The table holds calculated minimum direct gap and mean nearest-neighbour distance. It covers 17 elemental crystals. The method is rev-vdW-DF2, and the program is VASP.

\begin{tabular}{lrr}
\hline
crystal & minimum direct gap (eV) & mean nearest-neighbour distance (Å) \\
\hline
O (P3\_221) & 3.50 & 1.4472 \\
O (Cmcm) & 1.08 & 1.2318 \\
H (Cmmm) & 8.68 & 0.7499 \\
N (Pa-3) & 7.13 & 1.1106 \\
H (P6\_3/mmc) & 8.54 & 0.7506 \\
Se (C222\_1) & 1.26 & 2.3056 \\
Si (P6\_3/mmc) & 1.04 & 2.3575 \\
N (P6\_3/mmc) & 6.89 & 1.1112 \\
Se (P2\_1/c) & 1.01 & 2.3773 \\
Si (diamond) & 2.59 & 2.3621 \\
S (C222\_1) & 1.86 & 1.9703 \\
N (P4\_2/mnm) & 6.90 & 1.1108 \\
Ge (P4\_32\_12) & 0.22 & 2.5280 \\
C (diamond) & 5.62 & 1.5452 \\
S (P3\_221) & 1.92 & 2.0816 \\
Se (R-3) & 0.99 & 2.4454 \\
H (Cmce) & 9.73 & 0.7511 \\
\hline
\end{tabular}

Crystals with a larger mean nearest-neighbour distance mostly have a smaller minimum direct gap. Si (diamond) and O (Cmcm) run against this tendency. The mean nearest-neighbour distance of Si (diamond) is larger, at 2.3621 Å against 1.2318 Å. Yet its minimum direct gap is larger, at 2.59 eV against 1.08 eV. The mean nearest-neighbour distance ranges from 0.7499 Å for H (Cmmm) to 2.5280 Å for Ge.